This table shows the work function and density of states near the Fermi level of 8 films with (110) faces. None of the values is measured: all were calculated in VASP with PBE. The crystal structures were relaxed beforehand with PBEsol, a different method from the one used for these values.

```
crystal        crystal structure                     film  work function (eV)  DOS within 0.2 eV of the Fermi level (states/eV per atom)
AlIr(110)              CsCl type                   12.7 Å               4.997                                                       0.28
Ti2CN(110)                P4/mmm                    6.4 Å               3.452                                                       0.31
AlNiCu2(110)               F-43m                   10.1 Å               4.799                                                       0.47
MnCo2Si(110)             Heusler                    5.9 Å               4.711                                                       0.83
Fe(110)                        –  14 Å, Fe at the surface               4.804                                                       1.05
Fe5Ru2(110)                    –  14 Å, Ru at the surface               5.183                                                       1.08
MnCoNiPt(110)                  –   8 Å, Mn at the surface               4.885                                                       1.08
MgSc2Al(110)             Heusler                    4.9 Å               3.916                                                       1.48
```

The work function of Fe5Ru2(110), 5.183 eV, is the largest in the table, while that of Ti2CN(110), 3.452 eV, is the smallest. The work function and the density of states near the Fermi level seem to vary independently of each other in this table. The work function is almost the same for AlNiCu2(110) and Fe(110), at 4.799 eV and 4.804 eV. Their densities of states near the Fermi level, 0.47 states/eV per atom and 1.05 states/eV per atom, differ clearly.